The table below lists volume per atom, longitudinal speed of sound and transverse speed of sound for 15 crystals of space group P-3m1, all calculated at the SevenNet-0 level with SevenNet.

```
crystal     volume per atom (Å³)  longitudinal speed of sound (km/s)  transverse speed of sound (km/s)
Cd2SnSe3                    25.1                                 3.7                              1.85
Ba3HfTi2O9                  13.7                                 6.6                              3.80
TaMoN2                      10.6                                 6.7                              3.35
Ce2GdO3                     15.1                                 5.3                              2.58
Y2S3                        23.5                                 4.8                              2.15
TaMoC2                      11.2                                 6.4                              3.19
Ba3V2CdO9                   14.0                                 5.4                              2.74
Hf2CO                       12.3                                 4.6                              2.32
Nb8C7N                      11.4                                 7.3                              3.44
CrMoC2                       9.7                                 7.2                              3.51
TiNb2O6                     10.2                                 7.0                              3.41
ScAlIn2O4                   13.8                                 5.1                              2.52
Ti4Ru2CN                    12.9                                 7.0                              3.01
Zr7VN8                      12.3                                 7.2                              3.65
LaYGa2O6                    13.6                                 6.2                              3.00
```

The largest volume per atom in the table belongs to Cd2SnSe3, at 25.1 Å³, and the smallest to CrMoC2, at 9.7 Å³. Looking across the table, longitudinal speed of sound tends to fall as volume per atom rises, although the trend is not strict. The trend does not hold for Ba3V2CdO9 and Hf2CO. Although Ba3V2CdO9 has the larger volume per atom (14.0 Å³ against 12.3 Å³), its longitudinal speed of sound is higher: 5.4 km/s against 4.6 km/s. With almost equal volumes per atom, 13.7 Å³ for Ba3HfTi2O9 and 13.8 Å³ for ScAlIn2O4, the two still differ in longitudinal speed of sound: 6.6 km/s against 5.1 km/s. Taking the 3 crystals that contain molybdenum separately, their mean volume per atom is 10.5 Å³, and that of the others 14.8 Å³.